Using VASP 6.6.1 and PBE, the formation energy, volume per atom and net spin moment per atom were calculated for 10 crystals of space group P-4m2, as listed in the table below.

```
crystal      formation energy (eV/atom)  volume per atom (Å³)  net moment per atom (μB)
V4Ni3P8                          -0.486                  12.8                      0.00
Sr4Ni7Sn9                        -0.380                  22.1                      0.00
Sr8V3Rh2                          0.527                  34.9                      0.00
Mn3SnC                           -0.043                  12.1                      0.00
Zr2TiNbO8                        -3.013                  11.0                      0.03
HfTi2NbO8                        -2.931                  10.6                      0.08
ZrV3O8                           -2.579                  11.9                      0.25
RbMnCuN2                          0.102                  16.7                      0.60
La2Mn3FeSi4                      -0.549                  16.9                      0.61
LiNd2AgAs4                       -0.901                  21.2                      0.75
```

- A higher formation energy tends to come with a larger volume per atom in this table.
- Mn3SnC and LiNd2AgAs4 go against this: Mn3SnC has a formation energy of -0.043 eV/atom and LiNd2AgAs4 one of -0.901 eV/atom, but the volume per atom is 12.1 Å³ for Mn3SnC and 21.2 Å³ for LiNd2AgAs4, so that of Mn3SnC is smaller.
- The highest formation energy belongs to Sr8V3Rh2, and the lowest to Zr2TiNbO8.

Whether all of these crystals can be made is not something these calculations show. A few of them exist only on paper.